Listed here are 7 crystals of space group Amm2 with their minimum direct gap and formation energy, calculated with PBE+D3(BJ) in the unnamed plane-wave code.

\begin{tabular}{lrr}
\hline
crystal & minimum direct gap (eV) & formation energy (eV/atom) \\
\hline
AlB5P3N3 & 0.5 & -0.0874 \\
CdHgH3F & 2.1 & -0.1813 \\
MgHgH3F & 0.7 & -0.5288 \\
InB5P3N3 & 0.4 & 0.1613 \\
AlB5N6 & 2.9 & -0.9898 \\
La2I3Cl3 & 1.9 & -2.2035 \\
GaB5P3N3 & 0.5 & -0.0411 \\
\hline
\end{tabular}

Crystals with a larger minimum direct gap mostly have a lower formation energy. The tendency does not hold for CdHgH3F and MgHgH3F. Although the minimum direct gap of CdHgH3F is larger (2.1 eV against 0.7 eV), its formation energy is higher (-0.1813 eV/atom against -0.5288 eV/atom).

The largest minimum direct gap in the table is that of AlB5N6, 2.9 eV. The smallest is that of InB5P3N3, 0.4 eV. The mean minimum direct gap is 0.5 eV over the 3 crystals that contain phosphorus and 1.9 eV over the remaining ones.

Some of these crystals exist only on paper. The calculations do not show whether all of them can be made.